Calculated here with PBE in the unnamed code: band gap and formation energy of 12 crystals of space group Cm that contain selenium, one row per crystal. Mean atomic mass comes from the chemical formula, not from the calculations.

| crystal | mean atomic mass (u) | band gap (eV) | formation energy (eV/atom) |
|---|---|---|---|
| Mg7HgSe2S6 | 45.06 | 1.858 | -1.2312 |
| Mg2ZnCdSe4 | 67.79 | 1.519 | -0.9494 |
| Mg2InAgSe4 | 73.40 | 0.263 | -0.8172 |
| Ta3Se3S | 115.97 | 0.000 | -0.6915 |
| MgZn3Cd2Hg2Se8 | 92.39 | 0.417 | -0.6180 |
| Zn2InAgSe4 | 83.67 | 0.000 | -0.5327 |
| Cd3Te2Se | 111.90 | 0.330 | -0.5023 |
| CdPb4Te2Se3 | 143.33 | 0.636 | -0.4677 |
| Pt3Te4Se2 | 139.29 | 0.000 | -0.3734 |
| Ge2Pb2TeSe3 | 115.52 | 0.367 | -0.3388 |
| Tl3AsSeS2 | 118.74 | 1.142 | -0.3185 |
| Bi2Sb2Te5Se | 137.85 | 0.439 | -0.1997 |

Mean band gap: 1.014 eV for the 4 crystals that contain magnesium, 0.364 eV for all others. Knowing the band gap of a crystal here says little about its mean atomic mass. Compared with measured band gaps, those from PBE are usually smaller.